### Calculated density and Fermi velocity for crystals that contain boron

None of the numbers in this table were measured. They are the density and Fermi velocity of 13 crystals that contain boron, computed with PBE in CP2K.

```
crystal,density (g/cm³),mean Fermi velocity (×10⁵ m/s)
AlBPN (Pmm2),3.039,8.409
BP (WC type),3.329,14.191
ScBN2 (P4/mmm),3.709,4.474
AlBAsN (Pmm2),4.225,7.971
AlBSbN (Pmm2),4.806,6.533
YB2 (P6/mmm),5.038,6.075
VB (Cmcm),5.666,3.886
LaB2 (P6/mmm),6.380,5.453
ZrHfB2 (P4/mmm),8.401,6.475
HfVB2 (P4/mmm),8.692,6.013
TaNbB2 (Amm2),10.736,5.788
TaB2 (P6/mmm),12.263,8.448
Ir2B (antifluorite),17.380,6.250
```

In this table, the density and the Fermi velocity show no clear relation to each other. Along AlBPN 3.039 g/cm³, AlBAsN 4.225 g/cm³, AlBSbN 4.806 g/cm³, which differ only in one element taken from successive rows of the same group, the density increases throughout.